**Elastic constant C11 and minimum optical phonon frequency for crystals with the antifluorite structure**

Using GPAW 26.7.0 with LDA, we calculated the elastic constant C11 and minimum optical phonon frequency of 6 crystals with the antifluorite structure, and the results are collected in the table. Only the formula is needed for the mean atomic mass, so it is not a result of the calculations.

```
crystal  C11 (GPa)  min. optical phonon at Γ (cm⁻¹)  mean atomic mass (u)
Zn2Pb           44                              101                   113
Al2Pt          193                              242                    83
Ga2Pd          143                              168                    82
Co2P           490                              316                    50
Mg2Ge          118                              222                    40
Al2Co          216                              287                    38
```

At 316 cm⁻¹, the minimum optical phonon frequency of Co2P is the highest listed. Zn2Pb sits at the other end with 101 cm⁻¹. Across the table, minimum optical phonon frequency mostly increases along with elastic constant C11, so a higher elastic constant C11 tends to mean a higher minimum optical phonon frequency. Ga2Pd and Mg2Ge run against this tendency: Ga2Pd has the higher elastic constant C11 of the two (143 GPa against 118 GPa), yet its minimum optical phonon frequency is lower (168 cm⁻¹ against 222 cm⁻¹).